The table lists 6 films with (001) faces with their density of states near the Fermi level, work function, mean nearest-neighbour distance and surface energy. We calculate all values with optB88-vdW in SIESTA.

| crystal | crystal structure | film | DOS within 0.2 eV of the Fermi level (states/eV per atom) | work function (eV) | mean nearest-neighbour distance (Å) | surface energy (J/m²) |
|---|---|---|---|---|---|---|
| Ag3Sn(001) | Pmmn | 15.8 Å | 0.30 | 4.32 | 2.953 | 0.835 |
| ScAg2(001) | I4/mmm | 13.5 Å | 0.79 | 4.34 | 2.925 | 1.574 |
| CdAg2(001) | Immm | 9.0 Å | 0.27 | 4.20 | 2.895 | 1.157 |
| IrTe2(001) | C2/m | 9.0 Å | 0.33 | 4.58 | 2.638 | 0.957 |
| FeRu(001) | Fd-3m | 5.5 Å | 1.67 | 4.56 | 2.502 | 2.917 |
| NiSi(001) | Pnma | 11.2 Å | 0.40 | 4.52 | 2.299 | 2.052 |

As a rule, a higher density of states near the Fermi level comes with a higher surface energy. The rule is a tendency, not a law. An exception is Ag3Sn(001) against CdAg2(001): Ag3Sn(001) has the higher density of states near the Fermi level of the two (0.30 states/eV per atom against 0.27 states/eV per atom), yet its surface energy of 0.835 J/m² is lower than that of CdAg2(001) (1.157 J/m²). Ag3Sn(001) shows the lowest surface energy, 0.835 J/m². FeRu(001) shows the highest, 2.917 J/m². The mean surface energy is 1.189 J/m² for the 3 crystals that contain silver and 1.975 J/m² for all others.